This table contains bulk modulus, volume per atom and minimum optical phonon frequency of 8 crystals of space group R3. The values come from PET-OMat-S+D3(BJ) calculations run in UPET 0.3.1.

| crystal | bulk modulus (GPa) | volume per atom (Å³) | min. optical phonon at Γ (cm⁻¹) |
|---|---|---|---|
| SnPbBr6 | 12.31 | 34.07 | 30.8 |
| ZrZnI6 | 12.92 | 36.44 | 26.5 |
| Sn3Se5S | 38.09 | 25.26 | 62.5 |
| Li2TaSbO6 | 146.37 | 10.47 | 161.5 |
| Li2ZrSO6 | 153.77 | 9.20 | 164.5 |
| AlGa4InN6 | 168.53 | 11.94 | 126.3 |
| Si3C3N8 | 224.32 | 8.89 | 164.5 |
| VAl3O6 | 226.69 | 9.08 | 261.5 |

The data show a tendency for minimum optical phonon frequency to decrease as volume per atom increases: entries with a larger volume per atom mostly have a lower minimum optical phonon frequency. The tendency does not hold for VAl3O6 compared with Si3C3N8. With volume per atom values of 9.08 Å³ and 8.89 Å³, their minimum optical phonon frequencies are 261.5 cm⁻¹ and 164.5 cm⁻¹, so the minimum optical phonon frequency of VAl3O6 is higher. Averaged over the 3 entries that contain oxygen, the minimum optical phonon frequency is 195.8 cm⁻¹, compared with 82.1 cm⁻¹ for the rest.